# Substitution energy, change in volume per atom and density of states near the Fermi level of nitrogen-doped crystals

The rows hold 19 nitrogen-doped crystals. Their substitution energy, change in volume per atom and density of states near the Fermi level are calculated values, obtained with r2SCAN in the unnamed plane-wave code.

| crystal | crystal structure | defect | substitution energy (eV) | change in volume (%) | DOS within 0.4 eV of the Fermi level (states/eV per atom) |
|---|---|---|---|---|---|
| CsOs2O6 | Fd-3m | N-doped, cell of 36 atoms | 2.2 | -0.03 | 0.51 |
| SrCa2Cu3O6 | Cmmm | N-doped, cell of 24 atoms | 4.6 | 0.56 | 0.28 |
| La3AlO | Pm-3m | N-doped, cell of 40 atoms | 2.7 | 0.48 | 0.60 |
| AcH2 | fluorite | N-doped, cell of 48 atoms | -1.1 | 0.89 | 0.28 |
| TiV3O8 | Cmmm | N-doped, cell of 24 atoms | 3.2 | 2.69 | 0.24 |
| V2AlC | P6_3/mmc | N-doped, cell of 32 atoms | -1.2 | -0.36 | 0.54 |
| HfTa2C3 | Immm | N-doped, cell of 30 atoms | -1.1 | -0.23 | 0.26 |
| Sr2Cu3O5 | Cmmm | N-doped, cell of 40 atoms | 3.7 | 0.08 | 0.30 |
| In2CO | P3m1 | N-doped, cell of 36 atoms | 2.8 | -0.14 | 0.16 |
| TaSi5C6 | P3m1 | N-doped, cell of 48 atoms | -0.9 | -0.40 | 0.17 |
| Cr23C6 | Fm-3m | N-doped, cell of 29 atoms | -0.2 | -0.26 | 0.80 |
| Sr2RuO4 | I4/mmm | N-doped, cell of 35 atoms | 4.2 | 0.53 | 0.51 |
| Hf8C5 | R-3m | N-doped, cell of 26 atoms | -1.9 | -0.82 | 0.35 |
| Ta6AlSiC4 | P-6m2 | N-doped, cell of 48 atoms | -0.4 | -0.12 | 0.32 |
| Ti3AlC | Pm-3m | N-doped, cell of 35 atoms | -1.7 | -0.59 | 0.66 |
| V5S4 | I4/m | N-doped, cell of 27 atoms | 1.1 | -2.15 | 0.60 |
| Si2GeC | P3m1 | N-doped, cell of 48 atoms | -0.4 | 0.70 | 0.14 |
| SiSn | Cm | N-doped, cell of 32 atoms | 0.4 | -5.18 | 0.17 |
| Ba2IrO4 | I4/mmm | N-doped, cell of 35 atoms | 4.2 | 0.45 | 0.48 |

In this table the density of states near the Fermi level neither rises nor falls with the change in volume per atom in any clear way. The highest density of states near the Fermi level belongs to N-doped Cr23C6 (0.80 states/eV per atom), and the lowest density of states near the Fermi level to N-doped Si2GeC (0.14 states/eV per atom). Averaged over the 4 crystals that contain silicon, the density of states near the Fermi level is 0.20 states/eV per atom. Over all other crystals it is 0.44 states/eV per atom.